Set out below are the minimum optical phonon frequency, maximum zone-centre phonon frequency without LO shift and volume per atom of 12 crystals of four elements. Every value was calculated with UPET 0.3.1, using PET-OMat-S.

```
crystal       structure  min. optical phonon at Γ (cm⁻¹)  max. phonon at Γ, no LO shift (cm⁻¹)  volume per atom (Å³)
LaLuAl2O6         I-42m                           -161.6                                743.14                  10.6
TiNbMoN3           Imm2                           -149.5                                601.84                  10.3
CaCdGeSe3           P-6                           -133.1                                169.12                  27.6
Zr2HfVO8           Pmm2                           -101.7                                662.92                  11.0
TiZnNiO4           Imma                            -64.1                                669.51                  10.9
Ga4TeSe2S            Cm                            -50.8                                325.63                  25.5
TiNi2RuSi8         Cmmm                            -46.9                                379.54                  14.5
In2Ag2Au3Bi3       C2/m                            -25.3                                148.08                  25.2
Zr2HfMoO8          Pmm2                             60.0                                645.53                  11.1
PtIrSiGe         Pmn2_1                             60.6                                380.78                  15.6
LiAl2HgPd4         R-3m                             82.4                                452.60                  15.4
MgGa2GeN4           I-4                            196.9                                666.83                  11.9
```

In most cases, the crystal with the higher maximum zone-centre phonon frequency without LO shift of a given pair is the one with the smaller volume per atom. Compare MgGa2GeN4 with TiNbMoN3: the maximum zone-centre phonon frequency without LO shift is higher for MgGa2GeN4 (666.83 cm⁻¹, against 601.84 cm⁻¹), whereas the volume per atom is larger (11.9 Å³, against 10.3 Å³). Negative entries in the table of phonon frequencies are to be read as imaginary frequencies. Their presence shows that the structure, as given, is not stable.